We calculate the densities of states near the Fermi level of 14 crystals that contain indium. We use LAK and run the calculations in VASP 6.6.1. The table below shows the results. The geometries are those relaxed with PBE, not with the method used for the values. Mean atomic mass is a property of the formula. It is not an output of the calculations.

```
crystal      structure  mean atomic mass (u)  DOS within 0.2 eV of the Fermi level (states/eV per atom)
Li3In            Fm-3m                    34                                                      0.365
LiInCuS3          Imm2                    47                                                      0.375
NbInS2O2          Cmmm                    51                                                      0.189
In2PN              R3m                    69                                                      0.076
InCo2Cu           P3m1                    74                                                      0.834
In4SbN3           P3m1                    78                                                      0.177
Be3InBi2P        P-6m2                    84                                                      0.351
In4As3N            R3m                    87                                                      0.077
Sc4AlInOs2        Pmmm                    88                                                      0.283
In2Ni3Sb2         C2/m                    93                                                      0.443
In2Cu           I4/mmm                    98                                                      0.352
InPt5As         P4/mmm                   166                                                      0.167
Lu6InAu           Pm-3                   170                                                      0.827
In2Au3SnBi3       P3m1                   174                                                      0.367
```

In2PN shows the lowest density of states near the Fermi level, 0.076 states/eV per atom. InCo2Cu shows the highest, 0.834 states/eV per atom. Compare the mean atomic mass with the density of states near the Fermi level. No clear trend links them in this set. The 3 crystals that contain nitrogen have a mean density of states near the Fermi level of 0.110 states/eV per atom. The others have a mean of 0.414 states/eV per atom.